The density and volume per atom shown for these 10 crystals that contain oxygen are calculated values, obtained with PET-OMat-S+D3(BJ) in UPET. Unlike the other columns, the mean atomic mass comes straight from the formula rather than from the calculations.

| crystal | structure | mean atomic mass (u) | density (g/cm³) | volume per atom (Å³) |
|---|---|---|---|---|
| ZrHf3O8 | Amm2 | 62.89 | 9.41 | 11.10 |
| YBiTeO2 | I4mm | 91.50 | 7.88 | 19.28 |
| Sn3PbO4 | Amm2 | 78.42 | 7.34 | 17.74 |
| CaHfO3 | cubic perovskite | 53.31 | 6.52 | 13.58 |
| Nb2Cd2O7 | Fd-3m | 47.51 | 6.01 | 13.14 |
| HfTi3O8 | C2/m | 37.51 | 5.66 | 11.00 |
| TaNbO5 | I4mm | 50.55 | 4.34 | 19.33 |
| Li8HfO6 | R-3 | 22.00 | 4.26 | 8.57 |
| SiO2 | fluorite | 20.03 | 4.22 | 7.89 |
| MgO | zinc blende | 20.15 | 2.80 | 11.97 |

The highest density in the table belongs to ZrHf3O8, at 9.41 g/cm³, and the lowest density to MgO, at 2.80 g/cm³. In most rows, density and mean atomic mass move together: a higher density usually comes with a higher mean atomic mass. One pair that goes against it is ZrHf3O8 and YBiTeO2. Although ZrHf3O8 has the higher density, 9.41 g/cm³ compared with 7.88 g/cm³, its mean atomic mass of 62.89 u is lower than the 91.50 u of YBiTeO2. Density is mean atomic mass over volume per atom. For YBiTeO2 the volume term wins: its atoms take up 19.28 Å³ each against 11.10 Å³ for ZrHf3O8, which more than offsets their greater mass and makes it the less dense of the two.